### Computed minimum direct gaps of selected crystals that contain magnesium

For 11 crystals that contain magnesium, the minimum direct gaps were calculated with G0W0@PBE, using ABINIT 10.8.3, and are listed in the table. The structures used here come from an earlier relaxation with r2SCAN. The mean atomic mass in the table follows from the chemical formula alone.

```
crystal	minimum direct gap (eV)	mean atomic mass (u)
MgO (rock salt)	7.346	20.2
MgF2 (fluorite)	11.159	20.8
Mg2Si (antifluorite)	2.353	25.6
MgCl2 (Pnnm)	7.427	31.7
Mg2SeS (P-4m2)	4.309	39.9
KMgAs (P4/nmm)	1.662	46.1
CaMg2As2 (P-3m1)	2.327	47.7
NaMgSb (P4/nmm)	1.862	56.4
KMgSb (P4/nmm)	1.834	61.7
MgCdSeS (Pmm2)	2.735	61.9
Mg3Sb2 (P-3m1)	1.689	63.3
```

The largest minimum direct gap in the table belongs to MgF2, at 11.159 eV, and the smallest to KMgAs, at 1.662 eV. In most cases, a crystal whose mean atomic mass is higher has a smaller minimum direct gap. The trend does not hold for MgCdSeS and KMgAs. Although MgCdSeS has a higher mean atomic mass (61.9 u versus 46.1 u), its minimum direct gap is larger, at 2.735 eV compared with 1.662 eV. A further case is Mg2SeS compared with Mg2Si. Although Mg2SeS has the higher mean atomic mass (39.9 u versus 25.6 u), its minimum direct gap is larger, at 4.309 eV versus 2.353 eV. The 3 crystals that contain antimony have a mean minimum direct gap of 1.795 eV, while the others have a mean of 4.915 eV.